### Calculated net spin moment per atom, density of states near the Fermi level and work function of films with (001) faces

Take 10 films with (001) faces. Their net spin moment per atom, density of states near the Fermi level and work function, as listed below, were obtained from PBEsol calculations in GPAW.

| crystal | crystal structure | film | net moment per atom (μB) | DOS within 0.2 eV of the Fermi level (states/eV per atom) | work function (eV) |
|---|---|---|---|---|---|
| MnO(001) | rock salt | 4.3 Å | 2.372 | 0.36 | 3.125 |
| MnSe2(001) | Pa-3 | 8.7 Å | 0.737 | 0.62 | 4.771 |
| TiCr2S4(001) | C2/m | 5.3 Å | 0.467 | 0.75 | 4.874 |
| FeNi(001) | – | 9 Å, Fe at the surface | 1.669 | 0.76 | 4.648 |
| Ta2NbV2Si2Ge2(001) | – | 13 Å, V at the surface | 0.171 | 0.92 | 5.065 |
| Mn3Fe2S5(001) | – | 12 Å, Fe at the surface | 1.836 | 0.92 | 4.518 |
| Co(001) | fcc | 19.0 Å | 1.669 | 1.15 | 4.803 |
| AlCo3(001) | – | 8 Å, Al at the surface | 1.008 | 1.17 | 4.736 |
| Fe(001) | – | 13 Å, Fe at the surface | 2.339 | 1.17 | 4.030 |
| FeCoRu(001) | – | 12 Å, Ru at the surface | 1.429 | 1.44 | 5.430 |

MnO(001) has the largest net spin moment per atom here, 2.372 μB. Ta2NbV2Si2Ge2(001) has the smallest, 0.171 μB. Put the work function next to the net spin moment per atom. Where the work function is larger, the net spin moment per atom is mostly smaller.

Not every pair follows this. For Co(001), the work function is 4.803 eV, above the 4.736 eV of AlCo3(001). But the net spin moment per atom of Co(001) is 1.669 μB, which is larger than the 1.008 μB of AlCo3(001). Look at the 4 crystals that contain iron. On average their net spin moment per atom is 1.818 μB. For the rest it is 1.071 μB.